Density and volume per atom computed for crystals that contain zinc

The following table gives calculated values of density and volume per atom for 11 crystals that contain zinc. All calculations used PET-MAD-S 1.6 and were run in UPET 0.3.1.

```
crystal	structure	density (g/cm³)	volume per atom (Å³)
ZnAl4Ag2Pd	Amm2	6.4	15.980
ZnCd3Te4	Cmmm	6.9	27.510
Zn3Hg2Se2S3	R3m	6.1	23.294
Cs2ZnBr4	Pnma	4.0	38.341
LiZnN	P4_2/mmc	4.9	9.716
V4Zn5	I4/mmm	7.2	13.601
Zn3Be2Te3Se2	R3m	5.3	23.868
HfZn3Ga3	R-3m	7.8	17.819
ZnCd5Te6	P31m	5.7	33.989
MgZnS2	Pmc2_1	3.0	21.138
Sr2ZnH6	I4/mmm	3.9	11.807
```

No clear trend connects the density with the volume per atom for these crystals. The density is the mean atomic mass divided by the volume per atom. With the mass in u and the volume in Å³, multiplying by 1.6605 gives the density in g/cm³. At one end of the density range stands HfZn3Ga3 with 7.8 g/cm³. At the other end stands MgZnS2 with 3.0 g/cm³.